Calculated minimum direct gap and effective electron mass for crystals that contain scandium

Below are the minimum direct gap and effective electron mass of 13 crystals that contain scandium, all calculated with RPBE in VASP 6.6.1. Before these calculations, I relaxed the structures with PBEsol.

| crystal | structure | minimum direct gap (eV) | electron mass (mₑ) |
|---|---|---|---|
| ScAlIn2O6 | R3 | 2.794 | 0.335 |
| ScHf2AlO7 | C2 | 4.305 | 2.101 |
| YSc2In2N5 | R-3m | 1.879 | 0.594 |
| Sc2Ge2Te5 | P-3m1 | 0.704 | 0.488 |
| YSc2Al2N5 | R-3m | 1.452 | 0.308 |
| Y6ScGaN8 | C2/m | 0.683 | 0.213 |
| YScHf2O7 | C2 | 4.934 | 0.546 |
| Sc5InN6 | C2/m | 0.987 | 0.415 |
| Sc3In2N5 | Immm | 1.117 | 0.304 |
| YSc2Ga2N5 | R-3m | 1.626 | 0.409 |
| LaScHf2O7 | C2 | 4.670 | 0.565 |
| Sc5GaN6 | C2/m | 0.838 | 0.275 |
| ScInN2 | C2/m | 1.533 | 0.455 |

Crystals with a larger minimum direct gap mostly have a larger effective electron mass as well, though not in every case. ScAlIn2O6 and Sc2Ge2Te5 go the other way. The minimum direct gap is 2.794 eV for ScAlIn2O6 and 0.704 eV for Sc2Ge2Te5, so larger for ScAlIn2O6, but the effective electron mass of ScAlIn2O6 is smaller, 0.335 mₑ against 0.488 mₑ. On average, the minimum direct gap is 4.636 eV for the 3 crystals that contain hafnium and 1.361 eV for the others.